For this exercise we took 9 films that contain boron and calculated their mean nearest-neighbour distance and surface energy with PBEsol, using Quantum ESPRESSO. The results are in the table.

```
crystal         crystal structure    film  mean nearest-neighbour distance (Å)  surface energy (J/m²)
B2PN(11-20)                  P3m1   8.6 Å                                 1.63                  0.068
LiBO2(010)                 P2_1/c   6.6 Å                                 1.48                  0.615
AlBN2(010)                     Cm   8.2 Å                                 1.57                  1.507
Mg2MnB6(001)                 C2/m  18.4 Å                                 1.91                  1.959
MoB2(11-20)                P6/mmm   6.0 Å                                 1.93                  2.488
FeCo2NiB2(110)               Fmm2   5.4 Å                                 2.02                  2.837
ScVB2(010)                 P2_1/m   4.6 Å                                 1.98                  2.875
SrB6(110)                   Pm-3m   8.8 Å                                 1.87                  3.046
Ta2B(001)                    Pbcn   8.4 Å                                 2.21                  3.355
```

The surface energy and the mean nearest-neighbour distance tended to move together. Crystals whose surface energy was higher mostly had a mean nearest-neighbour distance that was larger. The trend did not hold for every pair. SrB6(110) had the higher surface energy (3.046 J/m² against 2.488 J/m²), yet its mean nearest-neighbour distance (1.87 Å) was smaller than that of MoB2(11-20) (1.93 Å).